This page collects calculated maximum shift of a host atom, density of states near the Fermi level and defect formation energy for 9 point defects in crystals that contain platinum. The calculations were carried out in the unnamed code at the r2SCAN level.

| crystal | crystal structure | defect | max. shift of a host atom (Å) | DOS within 0.4 eV of the Fermi level (states/eV per atom) | defect formation energy (eV) |
|---|---|---|---|---|---|
| La8Pt5Ir | I-4 | La vacancy (next to 3 Pt), cell of 27 atoms | 0.568 | 0.736 | 2.1 |
| PtBi2 | P31m | Bi vacancy (site 1 of 3), cell of 26 atoms | 0.135 | 0.401 | 0.8 |
| Ga7Pt3 | Im-3m | Pt interstitial, cell of 41 atoms | 0.166 | 0.251 | 0.8 |
| Zn3Al2Pt3 | Pm | Zn vacancy (next to 3 Al, 6 Pt and 4 Zn), cell of 31 atoms | 0.130 | 0.294 | 0.9 |
| PdPtGe | Pm | Pt-on-Pd antisite (site 3 of 3), cell of 27 atoms | 0.046 | 0.212 | 0.2 |
| NaPt3B | P6/mmm | Na vacancy (14-fold site), cell of 29 atoms | 0.422 | 0.281 | 1.7 |
| GaPt5P | P4/mmm | Pt interstitial, cell of 29 atoms | 1.211 | 0.316 | 3.0 |
| Fe9CoPt2 | P2/m | Pt-on-Fe antisite (site 3 of 6), cell of 24 atoms | 0.075 | 0.641 | -0.1 |
| PdPt2 | I4/mmm | Pd vacancy, cell of 26 atoms | 0.066 | 1.412 | 1.1 |

For the Pt interstitial in GaPt5P, a maximum shift of a host atom of 1.211 Å is calculated, which is the largest in the table. The smallest maximum shift of a host atom is that of the Pt-on-Pd antisite in PdPtGe, 0.046 Å. When the crystals are compared by defect formation energy, those with the higher values are mostly found to have a larger maximum shift of a host atom too. An exception is found for the Pd vacancy in PdPt2 and the Bi vacancy in PtBi2: the defect formation energy of the Pd vacancy in PdPt2 is higher (1.1 eV against 0.8 eV), yet its maximum shift of a host atom is smaller (0.066 Å against 0.135 Å).

The defects are neutral, and their energies refer to atoms exchanged with the pure elements.